This section reports calculated volume per atom and minimum direct gap for 6 crystals that contain ruthenium. All values come from PBEsol calculations carried out in VASP 6.6.1.

| crystal | structure | volume per atom (Å³) | minimum direct gap (eV) |
|---|---|---|---|
| Rb4RuS4 | P-43m | 31.396 | 0.3 |
| TaRuBi | half-Heusler | 20.188 | 0.9 |
| RuSi | zinc blende | 18.199 | 0.5 |
| RuAsS | P2_1/c | 15.922 | 1.3 |
| ZrRuN2 | C2/m | 10.385 | 0.5 |
| Ca2RuH6 | Fm-3m | 10.041 | 2.4 |

As a rule, though not without exceptions, the crystals with a larger volume per atom are those with a smaller minimum direct gap. One departure from the trend involves TaRuBi and ZrRuN2. The volume per atom is 20.188 Å³ for TaRuBi and 10.385 Å³ for ZrRuN2, whereas the minimum direct gap is 0.9 eV and 0.5 eV respectively, so the minimum direct gap of TaRuBi is larger despite its larger volume per atom.